Calculations with PET-MAD-S 1.6+D3(BJ) in UPET 0.3.1 were carried out for 15 crystals that contain niobium. The table gives the resulting density and Debye temperature.

| crystal | structure | density (g/cm³) | elastic Debye temperature (K) |
|---|---|---|---|
| TaNbBi2 | Imm2 | 12.76 | 271 |
| TaNbN2 | Imm2 | 11.69 | 662 |
| TaNbSb2 | Imm2 | 10.24 | 282 |
| NbIrS | Pmn2_1 | 9.82 | 325 |
| TaNbP2 | Imm2 | 8.95 | 445 |
| TaNbP2 | C2 | 8.95 | 448 |
| AgNbO3 | Fd-3m | 5.90 | 394 |
| TaNb2VO10 | P1 | 5.13 | 435 |
| NbInF8 | Amm2 | 4.85 | 364 |
| CaNb2O6 | C2/m | 4.38 | 464 |
| NbGaF8 | Cmmm | 4.23 | 400 |
| NbAg3S4 | P-43m | 4.16 | 198 |
| ScNbF8 | Amm2 | 4.09 | 419 |
| NbVO5 | Pmn2_1 | 4.07 | 447 |
| Li2NbAgS4 | P-42m | 2.66 | 208 |

The density ranges from 2.66 g/cm³ for Li2NbAgS4 to 12.76 g/cm³ for TaNbBi2. For the crystals listed, the density gives no reliable indication of the Debye temperature. For the 6 crystals that contain tantalum, the density averages 9.62 g/cm³. The corresponding figure for the other crystals is 4.91 g/cm³.